This page collects the electron affinity, ionisation energy and minimum direct gap of 12 films with (100) faces, as calculated with HSE06 in VASP. For the structures, we used geometries relaxed with r2SCAN.

| crystal | crystal structure | film | electron affinity (eV) | ionisation energy (eV) | minimum direct gap (eV) |
|---|---|---|---|---|---|
| InCd2CuS4(100) | I-42m | 11.3 Å | 3.750 | 5.65 | 1.98 |
| PbO2(100) | rutile | 10.0 Å | 7.394 | 8.55 | 1.40 |
| In2AsN(100) | Pmn2_1 | 3.9 Å | 3.321 | 5.69 | 2.44 |
| ZrO2(100) | P4_2/mnm | 9.7 Å | 3.002 | 8.58 | 5.59 |
| ScTaO4(100) | I-4m2 | 5.9 Å | 3.657 | 7.25 | 3.74 |
| HfSiO4(100) | P-42_1m | 6.7 Å | 3.831 | 8.97 | 5.14 |
| Ga2InSb3(100) | I-4m2 | 6.6 Å | 4.318 | 4.92 | 0.88 |
| PbHBrO(100) | Pnma | 7.3 Å | 3.290 | 7.18 | 4.23 |
| Al4GaSb5(100) | Imm2 | 4.4 Å | 3.519 | 5.56 | 2.08 |
| ThSiO4(100) | I4_1/amd | 10.7 Å | 2.031 | 7.93 | 6.13 |
| YSc4N5(100) | I4/m | 7.2 Å | 2.307 | 4.01 | 2.12 |
| Ge(100) | P4_32_12 | 8.9 Å, H-capped | 3.578 | 5.27 | 1.70 |

The electron affinity and the minimum direct gap run roughly against each other in this table, in that a larger electron affinity usually comes with a smaller minimum direct gap. One exception is HfSiO4(100) against Al4GaSb5(100): HfSiO4(100) has the larger electron affinity (3.831 eV against 3.519 eV), yet its minimum direct gap is larger, at 5.14 eV compared with 2.08 eV. The electron affinity is largest for PbO2(100) and smallest for ThSiO4(100), at 7.394 eV and 2.031 eV respectively.